Computed work function and density of states near the Fermi level of films that contain tungsten

The calculations covered 10 films that contain tungsten. They were done in GPAW 26.7.0 with PBEsol. The table records the work function and density of states near the Fermi level for each. A prior relaxation with r2SCAN supplied the crystal structures.

<table>
<tr><th>crystal</th><th>crystal structure</th><th>film</th><th>work function (eV)</th><th>DOS within 0.2 eV of the Fermi level (states/eV per atom)</th></tr>
<tr><td>Zr2WSi2(100)</td><td>P4/mbm</td><td>10.0 Å</td><td>3.945</td><td>0.81</td></tr>
<tr><td>Ti2NbWO8(001)</td><td>Immm</td><td>10.2 Å</td><td>4.356</td><td>0.66</td></tr>
<tr><td>WMoC(100)</td><td>Pca2_1</td><td>12.1 Å</td><td>4.313</td><td>0.59</td></tr>
<tr><td>Ta3W2C5(110)</td><td>–</td><td>8 Å, W at the surface</td><td>4.805</td><td>0.57</td></tr>
<tr><td>WSnTe4(110)</td><td>Imma</td><td>5.6 Å</td><td>4.723</td><td>0.50</td></tr>
<tr><td>ScWO4(010)</td><td>Cmmm</td><td>10.4 Å</td><td>4.419</td><td>0.49</td></tr>
<tr><td>WAs(110)</td><td>I4_1md</td><td>4.7 Å</td><td>4.918</td><td>0.46</td></tr>
<tr><td>TaW2Si6(100)</td><td>C2/m</td><td>15.8 Å</td><td>4.308</td><td>0.43</td></tr>
<tr><td>AlWO4(010)</td><td>P2_1/c</td><td>9.0 Å</td><td>4.773</td><td>0.41</td></tr>
<tr><td>NbWSi2C4(11-20)</td><td>P3m1</td><td>6.3 Å</td><td>4.298</td><td>0.20</td></tr>
</table>

The largest work function belonged to WAs(110). It came to 4.918 eV. The smallest belonged to Zr2WSi2(100), at 3.945 eV. Work function and density of states near the Fermi level showed no clear relation in this table.